## Calculated minimum direct gap, volume per atom and elastic constant C44 of crystals of three elements

For 10 crystals of three elements, the minimum direct gap, volume per atom and elastic constant C44 have been calculated with rev-vdW-DF2, using Quantum ESPRESSO. The results are collected in the table below.

| crystal | structure | minimum direct gap (eV) | volume per atom (Å³) | C44 (GPa) |
|---|---|---|---|---|
| KZnF3 | cubic perovskite | 5.4 | 13.57 | 33.3 |
| As2Te2Se | R-3m | 0.3 | 26.66 | 23.0 |
| MoTeSe | P6_3mc | 1.2 | 22.93 | 18.9 |
| WMoS4 | P-6m2 | 1.5 | 17.99 | 16.9 |
| KCdF3 | cubic perovskite | 4.6 | 17.28 | 13.5 |
| AlSiTe | R-3m | 1.2 | 27.31 | 12.0 |
| AlSiSe | R-3m | 1.4 | 23.68 | 10.8 |
| InGeTe3 | P-31m | 0.5 | 31.90 | 8.9 |
| Ga2TeSe | R3m | 0.3 | 27.78 | 8.7 |
| Al2TeSe | R3m | 1.2 | 28.27 | 7.9 |

In general, the higher the elastic constant C44, the smaller the volume per atom, with some exceptions. One departure from the trend concerns As2Te2Se and KCdF3. With an elastic constant C44 of 23.0 GPa, As2Te2Se lies above KCdF3 at 13.5 GPa, but its volume per atom, 26.66 Å³, is larger than that of KCdF3, 17.28 Å³. Of the crystals in the table, KZnF3 has the highest elastic constant C44, at 33.3 GPa, and Al2TeSe the lowest, at 7.9 GPa. The 3 crystals that contain aluminium have a mean elastic constant C44 of 10.2 GPa, compared with 17.6 GPa for the others.